The table below gives the work function and density of states near the Fermi level of 18 films that contain tungsten, calculated with PBE in CP2K 2026.2. The structures used had previously been relaxed with LDA.

| crystal | crystal structure | film | work function (eV) | DOS within 0.2 eV of the Fermi level (states/eV per atom) |
|---|---|---|---|---|
| TaNbWC3(110) | I4mm | 6.6 Å | 3.789 | 0.5 |
| TaW(100) | Cmmm | 6.4 Å | 3.975 | 1.5 |
| Ti5WC6(100) | C2/m | 12.8 Å | 4.011 | 0.2 |
| WMo2(10-10) | CdI2 type | 11.5 Å | 4.043 | 0.7 |
| NbW2CN2(11-20) | P-6m2 | 4.3 Å | 4.208 | 0.7 |
| NbWCN(010) | Cm | 8.7 Å | 4.229 | 0.5 |
| WMo2C3(11-20) | P-6m2 | 8.6 Å | 4.238 | 0.4 |
| NbWB2(010) | Amm2 | 4.8 Å | 4.241 | 0.7 |
| W2Mo(110) | Cmme | 5.1 Å | 4.243 | 1.0 |
| TiWSi4(110) | F222 | 4.0 Å | 4.326 | 0.6 |
| WSiGe(010) | Cmmm | 15.9 Å | 4.399 | 0.4 |
| RuWN2(11-20) | P3m1 | 8.5 Å | 4.564 | 0.5 |
| W4SbP3(100) | – | 11 Å, Sb at the surface | 4.654 | 0.4 |
| NbWMo(010) | Fmm2 | 4.5 Å | 4.678 | 1.0 |
| NbW(010) | Cmmm | 6.7 Å | 4.681 | 1.0 |
| W4P3C(100) | – | 11 Å, C at the surface | 5.021 | 0.4 |
| WMoC2S2(010) | Cm | 5.6 Å | 5.298 | 0.5 |
| VWO4(010) | Cmmm | 13.5 Å | 5.460 | 0.6 |

In this table the density of states near the Fermi level and the work function show no clear relation. Of the crystals listed, VWO4(010) has the largest work function (5.460 eV) and TaNbWC3(110) the smallest work function (3.789 eV).